The table below lists the calculated density and volume per atom of 11 crystals of space group Fd-3m, obtained with PET-OMat-S in UPET. Unlike the other columns, the mean atomic mass comes from the chemical formula, not from the calculations.

```
crystal   density (g/cm³)  mean atomic mass (u)  volume per atom (Å³)
Y2Mo2O7               5.7                    44                12.737
AgO2                  4.9                    47                15.804
PbS2                  5.6                    90                27.016
CsAlO2                4.6                    48                17.268
Gd2Sn2O7              7.4                    60                13.466
Pt3S4                 9.3                   102                18.248
TiTe2                 6.0                   101                27.748
La2Hf2O7              7.9                    68                14.336
La2Zr2O7              5.9                    52                14.541
La2Ti2O7              5.6                    44                13.108
AuPd                 15.1                   152                16.714
```

Reading down the column, TiTe2 has the largest volume per atom, 27.748 Å³, and Y2Mo2O7 the smallest, 12.737 Å³. Volume per atom and mean atomic mass tend to move together here, a larger volume per atom mostly coming with a higher mean atomic mass. Against the tendency, AgO2 combines a larger volume per atom than Gd2Sn2O7 (15.804 Å³ against 13.466 Å³) with a mean atomic mass that is lower (47 u against 60 u). Consider the series La2Ti2O7 13.108 Å³, La2Zr2O7 14.541 Å³, La2Hf2O7 14.336 Å³. One element moves down its group at each step, yet the volume per atom does not change in one direction throughout. The 7 crystals that contain oxygen have a mean volume per atom of 14.466 Å³. The others average 22.431 Å³.